Using PBE in VASP, distance to the site's neighbours, substitution energy, change in volume per atom and maximum gap near the Fermi level were calculated for 15 point defects in crystals that contain aluminium, and the table gives the results.

| crystal | crystal structure | defect | mean distance to neighbours (Å) | substitution energy (eV) | change in volume (%) | max. gap near the Fermi level (eV) |
|---|---|---|---|---|---|---|
| ScAlGa2O6 | R3 | Si-doped, cell of 40 atoms | 1.844 | 0.282 | 0.41 | 3.3 |
| Al4SbAsP2 | P-42m | C-doped, cell of 32 atoms | 2.019 | 2.326 | -3.42 | 0.3 |
| Al3GaIn2N6 | P3m1 | Si-doped, cell of 36 atoms | 1.827 | 1.564 | -0.13 | 0.4 |
| AlGaInN3 | Cm | Zr-doped, cell of 36 atoms | 2.069 | -2.341 | 0.79 | 1.4 |
| CdAl2O4 | spinel | In-doped, cell of 28 atoms | 2.117 | 0.712 | 0.93 | 2.3 |
| AlGaInP3 | Imm2 | Se-doped, cell of 30 atoms | 2.643 | 0.590 | 1.51 | 1.2 |
| Al2GaInN4 | P3m1 | Y-doped, cell of 32 atoms | 2.181 | -2.768 | 0.83 | 1.4 |
| Al3SbAs2 | P3m1 | P-doped, cell of 24 atoms | 2.447 | -0.132 | -1.01 | 0.6 |
| Al2GaInP4 | Pm | Hg-doped, cell of 32 atoms | 2.526 | 1.537 | -0.25 | 1.1 |
| Na2AlInSi4O12 | C2 | Sr-doped, cell of 40 atoms | 2.512 | 0.293 | 3.26 | 3.8 |
| ZnAl2Se4 | I-4 | Ge-doped, cell of 35 atoms | 2.571 | 2.335 | 0.80 | 1.2 |
| Al5InN6 | Cm | Mg-doped, cell of 36 atoms | 2.081 | 2.827 | 1.18 | 2.5 |
| AlGa4B3N8 | Pmm2 | Si-doped, cell of 32 atoms | 1.759 | 0.184 | -1.18 | 2.8 |
| AlBAs2 | R3m | Si-doped, cell of 28 atoms | 2.480 | -0.232 | 3.34 | 0.3 |
| InAlN2 | Cm | C-doped, cell of 32 atoms | 2.095 | 3.409 | 0.78 | 0.6 |

Of the crystals in the table, C-doped InAlN2 has the highest substitution energy, 3.409 eV, and Y-doped Al2GaInN4 the lowest substitution energy, -2.768 eV. Comparing the substitution energy with the maximum gap near the Fermi level row by row gives no clear pattern. The 7 crystals that contain gallium have a mean substitution energy of -0.136 eV, the others one of 1.442 eV. The defects are neutral, and their energies are for atoms exchanged with the pure elements.